The following table holds calculated values. It gives the defect formation energy and maximum atomic spin moment for 6 oxygen vacancies. The calculations used PBEsol in VASP 6.6.1.

| crystal | crystal structure | defect | defect formation energy (eV) | max. spin moment of an atom (μB) |
|---|---|---|---|---|
| CaFeP2O7 | P-1 | O vacancy (site 7 of 7), cell of 43 atoms | 4.55 | 3.6 |
| CoO | R-3m | O vacancy, cell of 27 atoms | 2.56 | 2.3 |
| MnWO4 | P2/c | O vacancy (next to 1 Mn and 2 W), cell of 23 atoms | 5.17 | 4.3 |
| FeCO3 | R-3c | O vacancy, cell of 29 atoms | 4.11 | 3.7 |
| LaScFeBiO6 | R3 | O vacancy (4-fold site), cell of 29 atoms | 4.03 | 3.8 |
| WMoO6 | P4/nmm | O vacancy (next to 1 W), cell of 31 atoms | 2.36 | 0.0 |

Among these crystals, the defect formation energy is highest for the O vacancy in MnWO4 (5.17 eV). It is lowest for the O vacancy in WMoO6 (2.36 eV). In most cases, the crystal with the larger maximum atomic spin moment also has the higher defect formation energy. The O vacancy in LaScFeBiO6 and the O vacancy in CaFeP2O7 form an exception. The O vacancy in LaScFeBiO6 has the larger maximum atomic spin moment of the two, with 3.8 μB against 3.6 μB. Its defect formation energy, however, is lower, with 4.03 eV against 4.55 eV.